Calculated Debye temperature, volume per atom and Young's modulus of crystals of two elements

Calculations with r2SCAN in VASP yield the Debye temperature, volume per atom and Young's modulus of the 6 crystals of two elements in the table.

<table>
<tr><th>crystal</th><th>structure</th><th>elastic Debye temperature (K)</th><th>volume per atom (Å³)</th><th>Young's modulus (GPa)</th></tr>
<tr><td>NbCo3</td><td>Cu3Au type</td><td>568</td><td>11.8</td><td>366</td></tr>
<tr><td>Si7Pb</td><td>Pm</td><td>440</td><td>22.1</td><td>131</td></tr>
<tr><td>LaAl2</td><td>cubic Laves</td><td>377</td><td>22.3</td><td>121</td></tr>
<tr><td>PdS</td><td>P4_2/m</td><td>301</td><td>17.4</td><td>98</td></tr>
<tr><td>LaSe</td><td>rock salt</td><td>253</td><td>28.4</td><td>89</td></tr>
<tr><td>CsF</td><td>rock salt</td><td>170</td><td>27.2</td><td>29</td></tr>
</table>

On the whole, the Debye temperature falls as the volume per atom rises, though not in every case. A counterexample is Si7Pb, whose volume per atom of 22.1 Å³ is larger than the 17.4 Å³ of PdS, while its Debye temperature, 440 K, is higher than the 301 K found for PdS. No crystal in the table exceeds the volume per atom of LaSe (28.4 Å³), and none falls below that of NbCo3 (11.8 Å³).